Crystals that contain germanium: calculated density, volume per atom and density of states near the Fermi level

The table lists the density, volume per atom and density of states near the Fermi level of 10 crystals that contain germanium, calculated with rSCAN in VASP.

```json
[
  {"crystal": "Pt4SiGe3", "structure": "Pm", "density (g/cm³)": 13.2, "volume per atom (Å³)": 16.1, "DOS within 0.2 eV of the Fermi level (states/eV per atom)": 0.233},
  {"crystal": "Pd3Ir3Si2Ge", "structure": "P-6", "density (g/cm³)": 13.1, "volume per atom (Å³)": 14.5, "DOS within 0.2 eV of the Fermi level (states/eV per atom)": 0.611},
  {"crystal": "PdPtGe2", "structure": "Pmc2_1", "density (g/cm³)": 11.4, "volume per atom (Å³)": 16.3, "DOS within 0.2 eV of the Fermi level (states/eV per atom)": 0.250},
  {"crystal": "RuMoGe2", "structure": "P2_1", "density (g/cm³)": 9.6, "volume per atom (Å³)": 14.8, "DOS within 0.2 eV of the Fermi level (states/eV per atom)": 0.629},
  {"crystal": "GePb", "structure": "zinc blende", "density (g/cm³)": 7.2, "volume per atom (Å³)": 32.2, "DOS within 0.2 eV of the Fermi level (states/eV per atom)": 0.147},
  {"crystal": "V2GeC", "structure": "P6_3/mmc", "density (g/cm³)": 6.6, "volume per atom (Å³)": 11.7, "DOS within 0.2 eV of the Fermi level (states/eV per atom)": 0.607},
  {"crystal": "Nb3GeSnC3", "structure": "Pmm2", "density (g/cm³)": 6.2, "volume per atom (Å³)": 16.9, "DOS within 0.2 eV of the Fermi level (states/eV per atom)": 0.375},
  {"crystal": "Ge5Sn4Pb", "structure": "R3m", "density (g/cm³)": 5.8, "volume per atom (Å³)": 29.7, "DOS within 0.2 eV of the Fermi level (states/eV per atom)": 0.094},
  {"crystal": "SiGeSn2", "structure": "R3m", "density (g/cm³)": 5.0, "volume per atom (Å³)": 28.2, "DOS within 0.2 eV of the Fermi level (states/eV per atom)": 0.151},
  {"crystal": "SiGe", "structure": "Iba2", "density (g/cm³)": 4.3, "volume per atom (Å³)": 19.7, "DOS within 0.2 eV of the Fermi level (states/eV per atom)": 0.075}
]
```

The volume per atom mostly decreases as the density of states near the Fermi level increases. The trend does not hold for RuMoGe2 and V2GeC. Although the density of states near the Fermi level of RuMoGe2 is higher (0.629 states/eV per atom compared with 0.607 states/eV per atom), its volume per atom is larger, at 14.8 Å³ against 11.7 Å³. GePb and SiGe likewise do not follow the tendency. The density of states near the Fermi level is higher for GePb (0.147 states/eV per atom) than for SiGe (0.075 states/eV per atom), whereas the volume per atom is larger for GePb (32.2 Å³) than for SiGe (19.7 Å³). Averaged over the 3 crystals that contain tin, the volume per atom is 24.9 Å³, against 17.9 Å³ for the other crystals. The volume per atom is largest for GePb (32.2 Å³) and smallest for V2GeC (11.7 Å³).